For 8 films that contain lithium, the table shows ionisation energy and band gap. These are results of SCAN calculations run in VASP. The structures used here were relaxed in advance at the PBE level.

```
crystal         crystal structure                     film  ionisation energy (eV)  band gap (eV)
Li4In2Te3(111)                  –  11 Å, In at the surface                     4.7           1.95
LiZnSb(10-10)              P6_3mc                   11.6 Å                     4.3           0.32
LiBeAs(100)                P4/nmm                    9.4 Å                     4.4           1.38
Li2ScBiS4(010)               C2/m                    7.6 Å                     5.9           2.60
Li4Cu2Te3(111)                  –  11 Å, Cu at the surface                     5.1           1.11
Li2AgSb(100)                 Cmcm                   12.1 Å                     3.4           0.50
LiBiI4(110)                  Imma                   12.5 Å                     6.5           2.05
Li2PdH4(101)               I4/mmm                   11.0 Å                     5.7           2.08
```

Crystals with a larger band gap mostly have a higher ionisation energy as well. Li4In2Te3(111) goes against this. Its band gap is larger than that of Li4Cu2Te3(111) (1.95 eV against 1.11 eV), yet its ionisation energy is lower (4.7 eV against 5.1 eV). Li2ScBiS4(010) has the largest band gap in the table, at 2.60 eV, and LiZnSb(10-10) the smallest, at 0.32 eV.